The table below lists the volume per atom, formation energy and band gap of 9 crystals of space group C2/m, calculated with PBE+D3(BJ) in the unnamed code.

```
crystal     volume per atom (Å³)  formation energy (eV/atom)  band gap (eV)
HfSn3Se2S6                  23.2                     -0.7207            0.4
LiAsF4                      13.1                     -2.1993            2.6
Zr3Hf2S10                   21.8                     -1.6836            0.7
NbCl4                       24.7                     -1.4032            1.0
Bi3SbTe6                    33.1                     -0.2054            0.2
Ga4GeS8                     20.8                     -0.5743            0.5
GaSbTe3                     28.8                     -0.0929            0.0
ZrHfTe2Se2                  26.7                     -1.0810            0.0
As2Se2S                     22.1                     -0.1429            0.6
```

There is a clear tendency in the table. Crystals whose formation energy is higher usually have a band gap that is smaller. Not every pair follows this. For As2Se2S and ZrHfTe2Se2 the formation energy is -0.1429 eV/atom and -1.0810 eV/atom, and the band gap is 0.6 eV and 0.0 eV, so As2Se2S has the higher formation energy but the larger band gap.

The formation energy ranges from -2.1993 eV/atom for LiAsF4 up to -0.0929 eV/atom for GaSbTe3. Mean formation energy: -0.4598 eV/atom for the 3 crystals that contain tellurium, -1.1207 eV/atom for all others. Keep in mind that PBE+D3(BJ) usually gives band gaps below the measured values.